Using VASP 6.6.1 with PBEsol, the maximum gap near the Fermi level, outward shift of the neighbours and maximum shift of a host atom were calculated for 8 point defects in crystals that contain aluminium, and the table below gives the values.

```
crystal    crystal structure                                               defect  max. gap near the Fermi level (eV)  mean outward shift of neighbours (Å)  max. shift of a host atom (Å)
Al2SiO5                  P-1    Al-on-Si antisite (site 1 of 2), cell of 32 atoms                               5.486                                 0.106                           0.13
AlSb             zinc blende                  Al-on-Sb antisite, cell of 32 atoms                               0.809                                -0.099                           0.10
Al2GaAs3                P3m1           Al vacancy (site 1 of 2), cell of 23 atoms                               0.747                                -0.194                           0.25
InAlSb2                 P3m1                  Al-on-In antisite, cell of 36 atoms                               0.466                                -0.115                           0.12
GaAlSb2                   Pm           Ga vacancy (site 1 of 3), cell of 23 atoms                               0.214                                -0.269                           0.33
ScAl2GaN4                 Pm  N vacancy (next to 3 Al and 1 Ga), cell of 31 atoms                               2.167                                 0.030                           0.20
Sc3AlN4                Pm-3m           N vacancy (next to 6 Sc), cell of 31 atoms                               0.580                                 0.057                           0.06
Al2AsP                 P-4m2                         As vacancy, cell of 31 atoms                               0.289                                -0.286                           0.39
```

At one end of the range lies the Al-on-Si antisite in Al2SiO5, with an outward shift of the neighbours of 0.106 Å. At the other lies the As vacancy in Al2AsP, with -0.286 Å. On the whole, a larger outward shift of the neighbours goes with a larger maximum gap near the Fermi level in this table. An exception to the tendency is found in the N vacancy in Sc3AlN4 and the Al-on-Sb antisite in AlSb, where the outward shift of the neighbours is larger for the N vacancy in Sc3AlN4 (0.057 Å versus -0.099 Å) while the maximum gap near the Fermi level of the N vacancy in Sc3AlN4 is smaller (0.580 eV versus 0.809 eV).